Using VASP at the rev-vdW-DF2 level, I obtained the band gap and energy above the bulk for 12 sheets that contain germanium, as tabulated below.

```
crystal	form	band gap (eV)	energy above the bulk (J/m²)
GeSnPCl	single layer	1.12	0.280
GeH	2 layers	0.90	0.167
Ge2BiSbSe5	single layer	0.64	0.325
La2GeI2	3 layers	0.37	0.208
GeSn2Se6	single layer	0.32	0.304
GeBi2Se4	single layer	0.00	0.387
SiGe2	3 layers	0.00	0.789
VInGeC	4 layers	0.00	0.486
InGeBiTe4	2 layers	0.00	0.400
GeTe3S	single layer	0.00	0.360
Ge2BiSb3Te8	2 layers	0.00	0.407
GeTeSe	2 layers	0.00	0.428
```

The energy above the bulk ranges from 0.167 J/m² for GeH to 0.789 J/m² for SiGe2. Crystals with a higher energy above the bulk tend to have a smaller band gap. Compare GeSnPCl and GeH. The energy above the bulk of GeSnPCl is higher (0.280 J/m² against 0.167 J/m²), but its band gap is larger (1.12 eV against 0.90 eV), contrary to the tendency.